## Table of Poisson's ratio and Grüneisen parameter for crystals of three elements

The table below lists the Poisson's ratio and Grüneisen parameter of 12 crystals of three elements, calculated with PET-OMAD-S in UPET 0.3.1. Unlike the other columns, the mean atomic mass requires no calculation, as it is fixed by the formula.

```
crystal      structure  Poisson's ratio  mean atomic mass (u)  Grüneisen parameter at 300 K
MgHf2B6           R-3m           0.1508                    50                          1.46
Li2SiO3         Cmc2_1           0.2284                    15                          1.02
SrMg2Sb2         P-3m1           0.2286                    76                          1.43
IrSbTe           P2_13           0.2510                   147                          1.47
K2PtBr4         P4/mmm           0.2572                    85                          1.45
HfTa3C4         P4/mmm           0.2634                    96                          1.70
TlSbTe2           R-3m           0.2758                   145                          1.97
TaFeSb    half-Heusler           0.2951                   120                          1.89
Sc2ZnCd        Heusler           0.2992                    67                          1.46
NbFeAs    half-Heusler           0.3006                    75                          1.45
MgAgSn    half-Heusler           0.3606                    84                          1.45
ZrRuSb    half-Heusler           0.4112                   105                          1.64
```

In terms of Grüneisen parameter, the extremes are TlSbTe2 (1.97) and Li2SiO3 (1.02). As a rule, though not in every case, the mean atomic mass is higher where the Grüneisen parameter is larger. MgHf2B6 and SrMg2Sb2 go against this tendency. MgHf2B6 has the larger Grüneisen parameter (1.46 against 1.43), yet its mean atomic mass is lower (50 u against 76 u). Another such case is Sc2ZnCd. Its Grüneisen parameter is larger than that of K2PtBr4 (1.46 and 1.45 respectively), yet its mean atomic mass is lower (67 u as opposed to 85 u). The mean Grüneisen parameter is 1.68 among the 5 crystals that contain antimony and 1.43 among the rest.